Change in volume per atom, gap between filled and empty levels and distance to the site's neighbours of point defects in crystals that contain fluorine

The table below covers 14 point defects in crystals that contain fluorine. The change in volume per atom, gap between filled and empty levels and distance to the site's neighbours in it were calculated with PBEsol, using the unnamed code.

```
crystal     crystal structure                                                               defect  change in volume (%)  gap between filled and empty levels (eV)  mean distance to neighbours (Å)
CaF2                 fluorite                                                              12.5% K                  4.04                                      0.00                            2.568
KMgF3        cubic perovskite                                           Cu-doped, cell of 40 atoms                  0.39                                      0.00                            2.014
RbMgF3       cubic perovskite                                                               25% Sr                  3.48                                      0.00                            2.788
CuSnF6                    P-1                                           Pb-doped, cell of 32 atoms                  1.71                                      0.00                            2.111
CsBe2BO3F2                R32                                           Cl-doped, cell of 36 atoms                  3.72                                      0.00                            1.792
LuYO2F2                   R3m                                           Se-doped, cell of 24 atoms                 22.76                                      0.00                            3.120
CoF2                 P4_2/mnm  Fe-doped, −1.6% biaxial strain in the (001) plane, cell of 24 atoms                  0.41                                      0.00                            2.015
MnF2                 P4_2/mnm                                           Ga-doped, cell of 24 atoms                  0.82                                      0.00                            2.147
Nb2Ag2N3F3                 C2                                                             12.5% Co                 -0.96                                      0.38                            2.179
Cs3RbF4                 Pm-3m                                           Ag-doped, cell of 32 atoms                 -0.27                                      3.63                            2.842
RbKAs2F12                 P-1                                           Sb-doped, cell of 32 atoms                  2.16                                      5.13                            1.905
LaLuF6                   P2/m                                           In-doped, cell of 32 atoms                 -2.86                                      5.36                            2.297
KNaMg2F6               P4/mmm                                           Rb-doped, cell of 40 atoms                  0.67                                      6.50                            2.853
K2NaAlF6                Fm-3m                                           Sc-doped, cell of 40 atoms                  3.64                                      6.91                            1.984
```

For distance to the site's neighbours, the two ends are Se-doped LuYO2F2 at 3.120 Å and Cl-doped CsBe2BO3F2 at 1.792 Å. Change in volume per atom and distance to the site's neighbours don't seem to be connected in any clear way for these crystals.